# Calculated densities of states near the Fermi level for crystals that contain oxygen

The table lists the densities of states near the Fermi level of 14 crystals that contain oxygen, calculated with WC in GPAW. All structures had previously been relaxed with r2SCAN. No calculation is needed for the mean atomic mass, which is fixed by the formula.

\begin{tabular}{lrrr}
\hline
crystal & structure & mean atomic mass (u) & DOS within 0.2 eV of the Fermi level (states/eV per atom) \\
\hline
ScTiO3 & cubic perovskite & 28.2 & 0.55 \\
Mg2CuCl2O2 & I4/mmm & 30.7 & 0.13 \\
Ti3NO2 & P-3m1 & 31.6 & 0.54 \\
RuO2 & rutile & 44.4 & 0.60 \\
La2AlFeO6 & P4/mmm & 45.7 & 0.33 \\
Ga2CdSnO6 & P-6m2 & 46.7 & 0.10 \\
Sr2CuCl2O2 & I4/mmm & 48.8 & 0.12 \\
In2CdGeO6 & P-6m2 & 51.1 & 0.08 \\
Hf2AlInO6 & P4/mmm & 59.5 & 0.07 \\
TiBiO3 & R-3c & 61.0 & 0.44 \\
Ba2NbO4 & I4/mmm & 61.7 & 0.38 \\
Ba2HgGeO5 & Pmm2 & 69.8 & 0.14 \\
Y6O & P-31m & 78.5 & 1.47 \\
NbPb2O4 & I4/mmm & 81.6 & 0.38 \\
\hline
\end{tabular}

The density of states near the Fermi level and the mean atomic mass show no clear relation in this table. At 1.47 states/eV per atom, the density of states near the Fermi level of Y6O is the highest in the set. The density of states near the Fermi level of Hf2AlInO6, 0.07 states/eV per atom, is the lowest. Whether each of these crystals can actually be made is not shown by such calculations, and some exist only on paper.